Summary of surface energy and mean nearest-neighbour distance for films that contain zirconium

For 15 films that contain zirconium, the surface energy and mean nearest-neighbour distance were calculated with rigid-ion Morse in LAMMPS 22 Jul 2025. The results are given in the following table.

| crystal | crystal structure | film | surface energy (J/m²) | mean nearest-neighbour distance (Å) |
|---|---|---|---|---|
| BaSrZr2O6(100) | I-42m | 8.7 Å | 1.952 | 2.1712 |
| ZrTi3O8(010) | Cmmm | 9.8 Å | 1.852 | 1.9208 |
| ZrGeO4(100) | C2/m | 5.6 Å | 1.192 | 1.8606 |
| SrZrO3(001) | Pnma | 8.6 Å | 1.856 | 2.1524 |
| Li2MgZrO4(100) | I-4m2 | 10.5 Å | 1.348 | 2.0634 |
| ZrZnO3(11-20) | R3c | 7.9 Å | 2.174 | 1.9981 |
| BaCaZr2O6(100) | Imm2 | 8.9 Å | 2.006 | 2.1645 |
| MgZrO3(11-20) | R3c | 5.3 Å | 1.755 | 2.0174 |
| Ba2ZrO4(100) | I4/mmm | 6.3 Å | 1.207 | 2.2632 |
| Sr2ZrSnO6(100) | I4/m | 5.8 Å | 1.606 | 2.0977 |
| ZrO2(110) | P2_1/c | 3.6 Å | 2.189 | 2.0658 |
| ZrTiO4(110) | C2/m | 3.6 Å | 1.493 | 1.8987 |
| Sr2ZrTiO6(100) | I4/m | 5.6 Å | 1.518 | 2.0297 |
| MgZr2O5(001) | Cmcm | 5.2 Å | 2.561 | 1.9975 |
| ZrSiO4(110) | I4_1/amd | 4.7 Å | 2.250 | 1.7039 |

The mean nearest-neighbour distance ranges from 1.7039 Å for ZrSiO4(110) to 2.2632 Å for Ba2ZrO4(100). Within this set of crystals, the surface energy shows no evident dependence on the mean nearest-neighbour distance.